## Density, mean nearest-neighbour distance and formation energy for a set of crystals that contain antimony

The table lists the density, mean nearest-neighbour distance and formation energy of 8 crystals that contain antimony, calculated with LDA in GPAW. The mean atomic mass follows directly from each formula.

```
crystal        structure  density (g/cm³)  mean nearest-neighbour distance (Å)  formation energy (eV/atom)  mean atomic mass (u)
Ba2SbAsS6          Fm-3m              4.7                                2.621                      -0.995                 66.37
GeSb2S4            I-4m2              4.8                                2.655                      -0.291                 63.48
Ga2In2SbP3          Amm2              5.0                                2.450                      -0.194                 72.97
Ga2SbP                Cm              5.1                                2.429                      -0.192                 73.05
AlGa2InSbAs3          Cm              5.3                                2.480                      -0.254                 78.47
Al2In4B2SbAs7       Amm2              5.4                                2.316                      -0.049                 73.82
BiSbTe3              R3m              7.5                                3.033                      -0.160                142.71
Ta3Sb              Pm-3n             15.7                                2.675                      -0.155                166.15
```

Of all entries, Al2In4B2SbAs7 has the highest formation energy (-0.049 eV/atom) and Ba2SbAsS6 the lowest (-0.995 eV/atom). Density and formation energy tend to rise together, with a higher density mostly paired with a higher formation energy. AlGa2InSbAs3 and Ga2In2SbP3 run against this: AlGa2InSbAs3 has the higher density (5.3 g/cm³ against 5.0 g/cm³), yet its formation energy is lower (-0.254 eV/atom against -0.194 eV/atom).